For 8 crystals of space group Fd-3m, the table gives the lattice parameter a and band gap, as calculated with HSE06 in the unnamed code. No calculation is needed for the mean atomic mass, which follows from the formula.

```
crystal  mean atomic mass (u)   a (Å)  band gap (eV)
SnSe2                      92  10.921            1.1
PbS2                       90  10.799            1.2
Sr2NF                      52  10.661            2.5
ZrS2                       52  10.449            1.2
SnS2                       61  10.424            2.1
TiO2                       27   8.312            5.0
Ta                        181   7.635            0.0
Nb                         93   7.631            0.0
```

The mean atomic mass tends to be lower where the band gap is larger. An exception: the band gap of SnS2 is larger than that of ZrS2 (2.1 eV against 1.2 eV), but its mean atomic mass is higher (61 u against 52 u).